**Calculated band gap and effective hole mass of crystals that contain phosphorus**

In the following table, 9 crystals that contain phosphorus are compared by their band gap and effective hole mass, as calculated with LDA in CP2K. The crystal structures were relaxed beforehand with PBEsol. The chemical formula fixes the mean atomic mass, so this quantity requires no calculation.

\begin{tabular}{lrrr}
\hline
crystal & band gap (eV) & mean atomic mass (u) & hole mass (mₑ) \\
\hline
Ga3InAsP3 (Cm) & 0.76 & 61.48 & 0.13 \\
Al2Ga3AsP4 (Cm) & 1.40 & 46.20 & 0.25 \\
Al2GaP3 (P3m1) & 1.47 & 36.10 & 0.27 \\
AlGa2BP4 (P3m1) & 0.64 & 37.64 & 0.30 \\
Zn4Cd2Hg2P4BrCl3 (Fmm2) & 1.18 & 74.85 & 0.53 \\
B3PN2 (Cm) & 1.17 & 15.24 & 0.65 \\
Zn2GaPN4 (I-4) & 2.53 & 35.94 & 0.98 \\
LaP3O8 (Cm) & 4.31 & 29.99 & 1.70 \\
AlPO4 (I-4) & 5.67 & 20.33 & 3.72 \\
\hline
\end{tabular}

Among these crystals, AlPO4 shows the largest effective hole mass (3.72 mₑ), while Ga3InAsP3 shows the smallest (0.13 mₑ). Crystals with a higher mean atomic mass generally have a smaller effective hole mass. Compared with Al2Ga3AsP4, Zn4Cd2Hg2P4BrCl3 has a higher mean atomic mass (74.85 u versus 46.20 u) but a larger effective hole mass (0.53 mₑ versus 0.25 mₑ), contrary to the general pattern.